For each of 6 sheets that contain tellurium, the following table gives the electron affinity and ionisation energy as calculated with SCAN in VASP 6.6.1. The geometries used here come from an earlier relaxation with rev-vdW-DF2.

```
crystal	form	electron affinity (eV)	ionisation energy (eV)
Sb4Te3Se3	2 layers	4.7	5.07
SnBiSbTe4	2 layers	4.4	4.85
SnSb2Te4	2 layers	4.4	4.74
GeBi2Te4	2 layers	4.3	4.90
MoTe2	4 layers	4.0	4.90
WMoTe4	single layer	3.7	4.87
```

The lowest ionisation energy is found for SnSb2Te4 (4.74 eV), the highest ionisation energy for Sb4Te3Se3 (5.07 eV). For these entries, knowing the electron affinity does not allow the ionisation energy to be judged in any clear way.